## Calculated degree of spin polarisation near the Fermi level, density of states near the Fermi level and maximum atomic spin moment of crystals that contain carbon

Listed are 11 crystals that contain carbon together with their degree of spin polarisation near the Fermi level, density of states near the Fermi level and maximum atomic spin moment. The values were calculated in SIESTA with LDA. Relaxation of the crystal structures had been carried out beforehand with PBEsol. While the other quantities are calculated, the mean atomic mass is fixed by the chemical formula.

```
crystal,structure,degree of spin polarisation (%),mean atomic mass (u),DOS within 0.2 eV of the Fermi level (states/eV per atom),max. spin moment of an atom (μB)
FeCO3,R-3c,100,23,1.02,3.57
Ga2Fe6C,P4/mmm,62,54,0.80,2.24
Nb2Cr2C3,I4/mmm,9,47,0.91,0.22
ZrCrCN,R3m,51,42,0.64,1.96
VGaGeC,P3m1,19,51,0.63,1.67
Mg2Fe3Co3C2,P4mm,60,42,0.81,1.35
Cr4C3N,Pm-3m,41,32,0.97,1.23
VSnPbC,P3m1,53,97,0.79,1.48
Co4BC,I422,48,43,1.19,0.79
SrCoCO2,P4/mmm,42,38,0.70,0.55
VGeSnC,P3m1,25,64,0.73,0.97
```

Among the crystals listed, FeCO3 has the largest maximum atomic spin moment, at 3.57 μB, and Nb2Cr2C3 the smallest, at 0.22 μB. Taken as a whole, the data suggest that a larger maximum atomic spin moment is usually accompanied by a higher degree of spin polarisation near the Fermi level.

An exception is VGaGeC compared with Co4BC: its maximum atomic spin moment is larger, 1.67 μB against 0.79 μB, yet its degree of spin polarisation near the Fermi level, 19 %, is lower than the 48 % of Co4BC. Of the crystals listed, 3 contain iron. Their maximum atomic spin moment averages 2.39 μB, while the remaining crystals average 1.11 μB.